## Results for crystals that contain zirconium: formation energy, density and volume per atom

For each of 20 crystals that contain zirconium, the table gives formation energy, density and volume per atom. Values are results of MACE-MPA-0+D3(BJ) calculations carried out with MACE.

| crystal | formation energy (eV/atom) | density (g/cm³) | volume per atom (Å³) |
|---|---|---|---|
| ZrSiO4 (Imm2) | -3.0389 | 2.07 | 24.50 |
| ZrHf2SnSe8 (I-42m) | -0.9464 | 7.05 | 23.54 |
| ZrHfS6 (Pm) | -1.3705 | 4.74 | 20.23 |
| BaSrZrPbO6 (F-43m) | -2.6795 | 6.73 | 15.29 |
| PbZrO3 (Amm2) | -2.6367 | 7.69 | 14.95 |
| Sr2CaZr2O7 (I4mm) | -3.3435 | 4.74 | 14.88 |
| BaSrZr2O6 (Amm2) | -3.4509 | 5.62 | 14.87 |
| ZrHfPb2O6 (Pmm2) | -2.7064 | 8.86 | 14.62 |
| KZr2BiO6 (P4/mmm) | -2.6933 | 6.08 | 14.37 |
| ZrGe2SnO6 (R3m) | -2.0565 | 5.23 | 14.32 |
| ZrTiPb2O6 (Amm2) | -2.5627 | 7.78 | 13.87 |
| ZrTiPb2O6 (I4mm) | -2.5668 | 7.86 | 13.73 |
| ZrSi2GeSn2N8 (Pm) | -0.5645 | 4.96 | 13.61 |
| NaLaZrHfO6 (I-4) | -3.4208 | 6.51 | 13.47 |
| Na2CaZrO4 (P1) | -2.8422 | 3.85 | 13.01 |
| Ca2ZrTiO6 (P4/mmm) | -3.2742 | 4.05 | 12.93 |
| Zr3HfO8 (Amm2) | -3.6095 | 7.03 | 11.42 |
| ZrHfO4 (P2_1/m) | -3.6615 | 8.17 | 11.31 |
| Zr3Hf3Ti2O16 (C2) | -3.5566 | 7.23 | 11.12 |
| Zr2SiGeO8 (I-4) | -3.0297 | 5.47 | 10.41 |

The volume per atom and the density show no consistent trend with respect to each other here. The density follows from mean atomic mass over volume per atom. For mass in u and volume in Å³, a factor of 1.6605 converts the result to g/cm³. Averaged over the 5 crystals that contain lead, the density is 7.78 g/cm³, against 5.52 g/cm³ for the remaining crystals. With almost equal volumes per atom, 13.87 Å³ for ZrTiPb2O6 (Amm2) and 13.61 Å³ for ZrSi2GeSn2N8, the two crystals differ clearly in density, at 7.78 g/cm³ and 4.96 g/cm³. The highest density in the table belongs to ZrHfPb2O6 (8.86 g/cm³), the lowest to ZrSiO4 (2.07 g/cm³).